**Boron-doped crystals that contain carbon compared by density of states near the Fermi level and distance to the site's neighbours**

The table lists the density of states near the Fermi level and distance to the site's neighbours of 9 boron-doped crystals that contain carbon, all calculated with PBEsol in VASP 6.6.1.

| crystal | crystal structure | defect | DOS within 0.4 eV of the Fermi level (states/eV per atom) | mean distance to neighbours (Å) |
|---|---|---|---|---|
| Ge2PbC3 | P3m1 | B-doped, cell of 24 atoms | 0.112 | 1.7817 |
| Si5GeC4 | Cm | B-doped, cell of 30 atoms | 0.061 | 1.9663 |
| Si3GeC2 | I-4m2 | B-doped, cell of 30 atoms | 0.179 | 1.9745 |
| TiC | rock salt | B-doped, cell of 32 atoms | 0.174 | 2.1940 |
| NbMo2CN2 | P-6m2 | B-doped, cell of 24 atoms | 0.209 | 2.1976 |
| TaC | I4/mmm | B-doped, −1.6% biaxial strain in the (001) plane, cell of 32 atoms | 0.312 | 2.2226 |
| Hf4CN2 | I-4m2 | B-doped, cell of 35 atoms | 0.462 | 2.3082 |
| Zr3CN2 | I4/mmm | B-doped, cell of 30 atoms | 0.255 | 2.3267 |
| Y2H2C | P-3m1 | B-doped, cell of 30 atoms | 0.347 | 2.5908 |

The density of states near the Fermi level and the distance to the site's neighbours tend to move together. Where the density of states near the Fermi level is higher, the distance to the site's neighbours is mostly larger too. B-doped Ge2PbC3 and B-doped Si5GeC4 go against this tendency. B-doped Ge2PbC3 has the higher density of states near the Fermi level (0.112 states/eV per atom against 0.061 states/eV per atom), yet its distance to the site's neighbours, 1.7817 Å, is smaller than that of B-doped Si5GeC4, 1.9663 Å.